### Films that contain carbon: density of states near the Fermi level and surface energy

The table below lists the density of states near the Fermi level and surface energy of 16 films that contain carbon, all calculated with PBE in Quantum ESPRESSO 7.5.

| crystal | crystal structure | film | DOS within 0.2 eV of the Fermi level (states/eV per atom) | surface energy (J/m²) |
|---|---|---|---|---|
| SiC(010) | Cm | 7.0 Å | 0.2 | 1.3 |
| Hf4C3N(11-20) | R-3m | 8.2 Å | 0.3 | 3.4 |
| TaNbC2(11-20) | P-6m2 | 3.7 Å | 0.3 | 2.1 |
| ZrTiC2(11-20) | R-3m | 9.6 Å | 0.3 | 3.2 |
| TaC(001) | rock salt | 11.2 Å | 0.3 | 1.6 |
| WC(11-20) | WC type | 10.2 Å | 0.4 | 3.8 |
| Nb2CN(11-20) | P3m1 | 4.9 Å | 0.4 | 1.3 |
| HfTa2V2C5(010) | Imm2 | 6.6 Å | 0.4 | 1.4 |
| MoSiC2(11-20) | P6_3mc | 6.2 Å | 0.4 | 1.8 |
| Ti4CN3(110) | P4/mmm | 4.3 Å | 0.5 | 1.4 |
| LaNi2B2C(100) | I4/mmm | 3.8 Å | 0.6 | 1.7 |
| Ti2C(001) | Fd-3m | 4.3 Å | 0.6 | 1.9 |
| Fe3C2(110) | I4/mmm | 8.0 Å | 0.7 | 0.6 |
| Ta3CN2(010) | Ama2 | 4.5 Å | 0.9 | 3.4 |
| Hf4CN(100) | Cmmm | 3.8 Å | 1.0 | 2.3 |
| V2CN(110) | P4/mmm | 4.1 Å | 1.0 | 1.2 |

Of all entries, WC(11-20) shows the highest surface energy (3.8 J/m²). At the other end stands Fe3C2(110), with 0.6 J/m². The density of states near the Fermi level and the surface energy appear to be unrelated for the crystals considered here.